The maximum shift of a host atom, density of states near the Fermi level and defect formation energy shown for these 8 point defects in crystals that contain carbon are calculated values, obtained with PBE in VASP 6.6.1.

| crystal | crystal structure | defect | max. shift of a host atom (Å) | DOS within 0.4 eV of the Fermi level (states/eV per atom) | defect formation energy (eV) |
|---|---|---|---|---|---|
| LiBC5 | Amm2 | N interstitial, cell of 29 atoms | 0.466 | 0.11 | 3.291 |
| SiC | Imm2 | C-on-Si antisite (site 1 of 3), cell of 30 atoms | 0.426 | 0.05 | −0.243 |
| HfC | rock salt | B interstitial, cell of 33 atoms | 0.243 | 0.19 | 2.651 |
| Hf5Al2C3 | R-3m | C-on-Al antisite, cell of 30 atoms | 0.129 | 0.32 | 2.973 |
| Ti4C3N | R-3m | Ti vacancy (next to 3 C and 3 N), cell of 31 atoms | 0.100 | 0.22 | 6.693 |
| ZrWBC | R3m | W-on-Zr antisite, cell of 28 atoms | 0.087 | 0.35 | 1.961 |
| Ta4C3 | R3m | O interstitial, cell of 29 atoms | 0.067 | 0.35 | −2.315 |
| ZrHfCN | R3m | Hf-on-Zr antisite, cell of 28 atoms | 0.028 | 0.24 | −0.112 |

Sorting the table by density of states near the Fermi level reveals a broad trend: crystals with a higher density of states near the Fermi level mostly have a smaller maximum shift of a host atom. One pair that goes against it is the W-on-Zr antisite in ZrWBC and the Hf-on-Zr antisite in ZrHfCN. Although the W-on-Zr antisite in ZrWBC has the higher density of states near the Fermi level, 0.35 states/eV per atom compared with 0.24 states/eV per atom, its maximum shift of a host atom of 0.087 Å is larger than the 0.028 Å of the Hf-on-Zr antisite in ZrHfCN.

The defects are neutral, and their energies refer to atoms exchanged with the pure elements.